Electron affinity, minimum direct gap and ionisation energy in films with (11-20) faces

For 10 films with (11-20) faces, electron affinity, minimum direct gap and ionisation energy were calculated with LDA, using SIESTA. The table gives the results. Before these calculations, all structures had been relaxed with PBEsol.

\begin{tabular}{lrrrrr}
\hline
crystal & crystal structure & film & electron affinity (eV) & minimum direct gap (eV) & ionisation energy (eV) \\
\hline
CaAlAs(11-20) & P3m1 & 5.9 Å & 3.54 & 0.33 & 3.82 \\
BaSrZnAs2(11-20) & P3m1 & 4.4 Å & 2.43 & 0.34 & 2.69 \\
Li4CuAuSb2(11-20) & R3m & 4.5 Å & 2.91 & 0.39 & 3.14 \\
Y2ScAlN4(11-20) & R3m & 8.1 Å & 2.54 & 0.48 & 3.01 \\
Ga3In2P5(11-20) & R3m & 5.9 Å & 5.02 & 0.60 & 5.45 \\
In2AsP(11-20) & R3m & 6.3 Å & 4.69 & 0.78 & 5.16 \\
Ge(11-20) & P6\_3/mmc & 6.0 Å, H-capped & 3.03 & 2.34 & 5.02 \\
MgCd3Te4(11-20) & R3m & 4.6 Å & 3.26 & 2.37 & 5.62 \\
InF3(11-20) & R-3c & 13.5 Å & 7.24 & 2.48 & 9.72 \\
Al2O3(11-20) & R-3 & 7.2 Å & 4.19 & 3.45 & 7.63 \\
\hline
\end{tabular}

Mostly, the ionisation energy is higher in crystals whose minimum direct gap is larger. Against the trend, Y2ScAlN4(11-20) has a larger minimum direct gap than CaAlAs(11-20), 0.48 eV against 0.33 eV, and an ionisation energy that is lower, 3.01 eV against 3.82 eV. Likewise, Ge(11-20) does not follow the rule when set against Ga3In2P5(11-20). Its minimum direct gap is larger (2.34 eV against 0.60 eV), but its ionisation energy is lower (5.02 eV against 5.45 eV). Averaged over the 3 crystals that contain arsenic, the minimum direct gap comes to 0.48 eV. Over the others it comes to 1.73 eV.